This table contains the volume per atom and density of states at the Fermi level of 13 crystals of two elements. All values were obtained from calculations with LDA in CP2K 2026.2.

| crystal | structure | volume per atom (Å³) | DOS at the Fermi level (states/eV per atom) |
|---|---|---|---|
| TiNi | P4/nmm | 12.7 | 1.082 |
| TiSi2 | Immm | 13.6 | 0.445 |
| ScN | rock salt | 10.9 | 0.033 |
| Ti3Zn | Cu3Au type | 15.0 | 0.872 |
| Ti3Sn | Cu3Au type | 16.9 | 1.184 |
| GaSe | P6_3/mmc | 23.7 | 0.355 |
| Ga3Sn5 | R-3m | 23.3 | 0.424 |
| MgSc | CsCl type | 22.1 | 1.333 |
| SnO | P4/nmm | 16.7 | 0.060 |
| NiCu | WC type | 10.5 | 0.719 |
| NiCu | CsCl type | 10.5 | 1.387 |
| NiSi | rock salt | 12.4 | 0.577 |
| GaAs | rock salt | 18.3 | 0.552 |

There is no evident relation in this table between the volume per atom of a crystal and its density of states at the Fermi level. LDA usually gives volumes slightly smaller than measured ones, and therefore densities that are slightly too high.